The table below lists the density of states near the Fermi level, surface energy and work function of 15 films that contain nitrogen, as calculated with PBEsol in VASP.

```
crystal           crystal structure    film  DOS within 0.2 eV of the Fermi level (states/eV per atom)  surface energy (J/m²)  work function (eV)
Ta2MoCN2(010)                  Amm2   9.1 Å                                                      0.650                   3.67                4.45
TaNbN2(100)                    Imm2   8.8 Å                                                      0.527                   3.34                4.33
MoN(11-20)                 P6_3/mmc   7.1 Å                                                      0.603                   2.69                4.29
VN(11-20)                   WC type   6.8 Å                                                      0.668                   3.66                4.14
NbMoN2(11-20)                 P-6m2   4.4 Å                                                      0.692                   2.17                4.09
HfWCN(11-20)                   P3m1   4.5 Å                                                      0.802                   3.12                4.05
TaNb2N3(010)                     Cm   4.4 Å                                                      0.899                   3.33                3.99
TiMo3N2(010)                   Imm2   4.2 Å                                                      0.740                   2.11                3.98
ZrTi2N3(001)                   Immm   4.6 Å                                                      0.541                   3.20                3.55
Ti2VCN2(010)                   Immm   8.3 Å                                                      0.383                   1.52                3.43
YSc4N5(110)                  I4/mmm   6.9 Å                                                      0.018                   1.19                3.27
ZrTi2NbN4(11-20)                R3m   6.1 Å                                                      0.529                   2.75                3.21
TiN(110)                  rock salt  13.4 Å                                                      0.418                   2.98                3.18
ZrWN2(11-20)                  P-6m2   7.3 Å                                                      0.283                   1.14                2.90
Zr3CN2(010)                    Immm   6.9 Å                                                      0.299                   1.65                2.67
```

A tendency is apparent: where the surface energy is higher, the work function is usually larger as well. This does not hold for TaNb2N3(010) and MoN(11-20). The surface energy is 3.33 J/m² for TaNb2N3(010) and 2.69 J/m² for MoN(11-20), whereas the work function is 3.99 eV for TaNb2N3(010) and 4.29 eV for MoN(11-20), so that the work function of TaNb2N3(010) is smaller. At 3.67 J/m², the surface energy of Ta2MoCN2(010) is the highest in this set. That of ZrWN2(11-20), at 1.14 J/m², is the lowest.